Using PBE+D3(BJ) in VASP 6.6.1, the lattice parameter a and minimum direct gap were calculated for 9 crystals of space group P-4m2 that contain chlorine, and these values make up the table below.

| crystal | a (Å) | minimum direct gap (eV) |
|---|---|---|
| ZnHgCl4 | 3.82 | 2.27 |
| MgCl2 | 3.85 | 5.02 |
| MgHgCl4 | 4.02 | 2.41 |
| CdCl2 | 4.05 | 2.95 |
| LiAlCl4 | 4.07 | 1.84 |
| HgICl | 4.35 | 0.74 |
| CdHgCl4 | 4.40 | 1.89 |
| CuAgCl2 | 4.45 | 0.82 |
| CaHgCl4 | 4.64 | 1.80 |

In most cases, the crystals with a larger lattice parameter a are the ones whose minimum direct gap is smaller, so the two properties tend to change in opposite directions. Not all crystals fit this pattern, as the case of CdCl2 and ZnHgCl4 shows: the lattice parameter a of CdCl2 is larger (4.05 Å against 3.82 Å), while its minimum direct gap is larger (2.95 eV against 2.27 eV).

This is not the only exception, as the values for CaHgCl4 and HgICl show too: at 4.64 Å, the lattice parameter a of CaHgCl4 is larger than the 4.35 Å of HgICl, but the minimum direct gap of CaHgCl4, 1.80 eV, is larger than the 0.74 eV of HgICl. Although the lattice parameter a of ZnHgCl4 (3.82 Å) is almost equal to that of MgCl2 (3.85 Å), the two crystals differ clearly in minimum direct gap, with 2.27 eV and 5.02 eV.